**Comparing density, mean nearest-neighbour distance and formation energy across crystals that contain gallium**

Here we have calculated the density, mean nearest-neighbour distance and formation energy for 9 crystals that contain gallium, using MACE-MPA-0+D3(BJ) as the method and MACE 0.3.16 as the program, and collected the results in a table. The mean atomic mass is listed only for comparison, since it can be found from the formula without any calculation.

\begin{tabular}{lrrrr}
\hline
crystal & density (g/cm³) & mean nearest-neighbour distance (Å) & formation energy (eV/atom) & mean atomic mass (u) \\
\hline
AlGa2In3Sb6 (Cm) & 5.428 & 2.71 & -0.060 & 103.45 \\
Ga3In3Sb4AsP (Cm) & 5.484 & 2.57 & -0.109 & 95.55 \\
GaInSe2 (Cm) & 5.210 & 2.52 & -0.545 & 85.62 \\
Sc2GaInSe6 (P-3m1) & 4.858 & 2.64 & -0.912 & 74.83 \\
GaIn3N4 (P-43m) & 6.693 & 2.05 & -0.155 & 58.78 \\
GaIn3N4 (P3m1) & 6.626 & 2.08 & -0.145 & 58.78 \\
MgGa4CdO8 (F-43m) & 5.794 & 2.01 & -2.102 & 38.83 \\
ScGaCu2O4 (P-3m1) & 5.248 & 1.91 & -1.975 & 38.22 \\
ZnAlGaO4 (Imma) & 5.311 & 1.94 & -2.410 & 32.30 \\
\hline
\end{tabular}

- The formation energy and the mean atomic mass generally go up together here: where the formation energy is higher, the mean atomic mass is usually higher too.
- Not every pair follows the trend, however. GaIn3N4 (P3m1) has a higher formation energy than GaInSe2, with -0.145 eV/atom compared with -0.545 eV/atom, but its mean atomic mass of 58.78 u is lower than the 85.62 u of GaInSe2.
- If we separate the crystals that contain indium from the others, we find a mean formation energy of -0.321 eV/atom for these 6 and -2.162 eV/atom for the remaining ones.
- If we sort the table by formation energy, AlGa2In3Sb6 comes out on top with -0.060 eV/atom, and ZnAlGaO4 sits at the bottom with -2.410 eV/atom.